We report the mean nearest-neighbour distance and density of 8 crystals of space group Amm2 that contain sulfur. The values were obtained from MACE-MPA-0+D3(BJ) calculations in MACE. The mean atomic mass follows from the formula alone and does not come from the calculations.

| crystal | mean nearest-neighbour distance (Å) | mean atomic mass (u) | density (g/cm³) |
|---|---|---|---|
| Zr2HfTiS8 | 2.43 | 55.4 | 4.150 |
| Mg2Zn2SeS3 | 2.39 | 44.3 | 3.379 |
| MgZn3SeS3 | 2.35 | 49.4 | 3.908 |
| Zn3HgSe2S2 | 2.40 | 77.3 | 5.663 |
| ZrTi3S6O2 | 2.17 | 38.3 | 3.673 |
| ZrTi3S5O3 | 2.09 | 36.9 | 3.615 |
| Zn4Se3S | 2.39 | 66.3 | 5.014 |
| Zr3HfS8 | 2.53 | 59.1 | 4.844 |

In most cases, the crystals with the larger mean nearest-neighbour distance also have the higher mean atomic mass. A departure from this pattern appears for Zr2HfTiS8 and Zn4Se3S. The mean nearest-neighbour distance is larger for Zr2HfTiS8 (2.43 Å) than for Zn4Se3S (2.39 Å), yet the mean atomic mass is lower for Zr2HfTiS8 (55.4 u) than for Zn4Se3S (66.3 u). With mean nearest-neighbour distance values of 2.39 Å and 2.40 Å, Mg2Zn2SeS3 and Zn3HgSe2S2 are close in mean nearest-neighbour distance. Their mean atomic mass values, 44.3 u and 77.3 u, are clearly apart. Zr3HfS8 shows the largest mean nearest-neighbour distance, 2.53 Å. At the other end, ZrTi3S5O3 has the smallest mean nearest-neighbour distance, 2.09 Å.